Survey of point defects in crystals that contain fluorine: maximum atomic spin moment, distance to the site's neighbours and gap between filled and empty levels

Each of the 7 point defects in crystals that contain fluorine in the table has its maximum atomic spin moment, distance to the site's neighbours and gap between filled and empty levels from a calculation with r2SCAN, run in the unnamed code.

```
crystal   crystal structure                      defect  max. spin moment of an atom (μB)  mean distance to neighbours (Å)  gap between filled and empty levels (eV)
GaF3                   R-3c  Hg-doped, cell of 32 atoms                             0.318                           2.1456                                     0.000
LiF               rock salt  Pd-doped, cell of 54 atoms                             0.775                           2.2554                                     0.000
ZrZnF6                Fm-3m                     16.7% O                             0.795                           2.0167                                     0.000
MnNiF6                  R-3  Mg-doped, cell of 32 atoms                             2.647                           1.9668                                     0.016
MnSb2F12                  –               25% Sn, sheet                             4.064                           2.0237                                     0.129
Li2TiF6            P4_2/mnm  Bi-doped, cell of 36 atoms                             0.141                           2.1233                                     0.345
ZnF2                   Pbcn                    12.5% Cu                             0.790                           2.0278                                     1.049
```

As a rule, though not without exceptions, a larger distance to the site's neighbours goes with a smaller maximum atomic spin moment in this table. Pd-doped LiF and Bi-doped Li2TiF6 go against the tendency. With 2.2554 Å against 2.1233 Å, the distance to the site's neighbours of Pd-doped LiF is larger, while its maximum atomic spin moment, 0.775 μB, is larger than that of Bi-doped Li2TiF6, 0.141 μB. Pd-doped LiF has the largest distance to the site's neighbours in the table, 2.2554 Å, and Mg-doped MnNiF6 has the smallest, at 1.9668 Å. For MnSb2F12 with 25% Sn and ZnF2 with 12.5% Cu, the distances to the site's neighbours almost match at 2.0237 Å and 2.0278 Å, yet the maximum atomic spin moments are clearly apart, 4.064 μB against 0.790 μB.